Computed volume per atom, density of states near the Fermi level and formation energy of selected crystals that contain palladium

Table contents: volume per atom, density of states near the Fermi level and formation energy of 6 crystals that contain palladium, from mBEEF calculations performed with VASP 6.6.1. The mean atomic mass column is obtained from composition alone, not from the calculations.

```
crystal    structure  volume per atom (Å³)  mean atomic mass (u)  DOS within 0.2 eV of the Fermi level (states/eV per atom)  formation energy (eV/atom)
In2Au2Pd       P-3m1                  20.1                 146.0                                                        0.4                     -0.3282
TaPd          P4/nmm                  16.0                 143.7                                                        0.5                     -0.3876
InPd3     Cu3Au type                  15.8                 108.5                                                        0.8                     -0.4679
PdGe            Pnma                  15.8                  89.5                                                        0.2                     -0.5814
PdGe       NiAs type                  16.4                  89.5                                                        0.4                     -0.4793
Cu3Pd       P6_3/mmc                  12.3                  74.3                                                        0.3                     -0.1039
```

In most cases the volume per atom is larger where the mean atomic mass is higher. InPd3 deviates from this trend: its mean atomic mass (108.5 u) exceeds that of PdGe (NiAs type) (89.5 u), yet its volume per atom (15.8 Å³) is smaller than that of PdGe (NiAs type) (16.4 Å³).

Despite similar mean atomic mass (146.0 u for In2Au2Pd, 143.7 u for TaPd), the volume per atom differs markedly: 20.1 Å³ against 16.0 Å³. The volume per atom of In2Au2Pd, 20.1 Å³, is the maximum of the set. The minimum, 12.3 Å³, belongs to Cu3Pd.